**A table of density and lattice parameter c for crystals of the NiAs type**

For 6 crystals of the NiAs type, the density and lattice parameter c were calculated with revPBE using SIESTA, and the results are collected in the following table. Derived from the formula alone, the mean atomic mass is not a calculated result.

```
crystal  density (g/cm³)  c (Å)  mean atomic mass (u)
NbN                 8.16  5.596                 53.46
SiSn                5.15  7.088                 73.40
ZrN                 6.82  5.713                 52.62
TaC                13.45  5.572                 96.48
NiAs                7.42  5.065                 66.81
LaBi                7.37  8.245                173.94
```

Of all the entries, TaC reaches the highest density and SiSn the lowest density, at 13.45 g/cm³ and 5.15 g/cm³ respectively. On the whole, a larger lattice parameter c goes with a lower density in this table. Against this trend, NbN has a larger lattice parameter c than NiAs (5.596 Å and 5.065 Å), but a density that is higher, 8.16 g/cm³ as opposed to 7.42 g/cm³. Close in lattice parameter c (5.596 Å and 5.572 Å), the crystals NbN and TaC are far apart in density, at 8.16 g/cm³ and 13.45 g/cm³.